### Computed values for films that contain sulfur: mean nearest-neighbour distance and surface energy

The table lists the mean nearest-neighbour distance and surface energy of 10 films that contain sulfur. All values were calculated with PET-MAD-S 1.6 in UPET.

```json
[
  {"crystal": "Sn2SeS(11-20)", "crystal structure": "R-3m", "film": "4.2 Å", "mean nearest-neighbour distance (Å)": 2.66, "surface energy (J/m²)": 0.1},
  {"crystal": "Cs2S3(100)", "crystal structure": "Cmc2_1", "film": "15.7 Å", "mean nearest-neighbour distance (Å)": 2.63, "surface energy (J/m²)": 0.2},
  {"crystal": "HgS(10-10)", "crystal structure": "wurtzite", "film": "14.7 Å", "mean nearest-neighbour distance (Å)": 2.51, "surface energy (J/m²)": 0.2},
  {"crystal": "Pb2SeS(11-20)", "crystal structure": "P3m1", "film": "4.2 Å", "mean nearest-neighbour distance (Å)": 2.72, "surface energy (J/m²)": 0.2},
  {"crystal": "Mg2TeS(11-20)", "crystal structure": "P3m1", "film": "6.4 Å", "mean nearest-neighbour distance (Å)": 2.52, "surface energy (J/m²)": 0.4},
  {"crystal": "In2TeS(100)", "crystal structure": "Pmn2_1", "film": "8.5 Å", "mean nearest-neighbour distance (Å)": 2.58, "surface energy (J/m²)": 0.4},
  {"crystal": "CuAsS(010)", "crystal structure": "Pnma", "film": "5.7 Å", "mean nearest-neighbour distance (Å)": 2.20, "surface energy (J/m²)": 0.5},
  {"crystal": "Al3GaS6(010)", "crystal structure": "Cm", "film": "7.2 Å", "mean nearest-neighbour distance (Å)": 2.23, "surface energy (J/m²)": 0.6},
  {"crystal": "Ir2SbAsS2(001)", "crystal structure": "P2_1", "film": "5.9 Å", "mean nearest-neighbour distance (Å)": 2.37, "surface energy (J/m²)": 1.2},
  {"crystal": "OsS2(100)", "crystal structure": "Pnnm", "film": "9.0 Å", "mean nearest-neighbour distance (Å)": 2.23, "surface energy (J/m²)": 2.1}
]
```

Crystals with a larger mean nearest-neighbour distance mostly have a lower surface energy. This is a tendency, not a strict rule. In2TeS(100) is an exception. Its mean nearest-neighbour distance is larger than that of HgS(10-10) (2.58 Å against 2.51 Å). Yet its surface energy, 0.4 J/m², is higher than that of HgS(10-10), 0.2 J/m².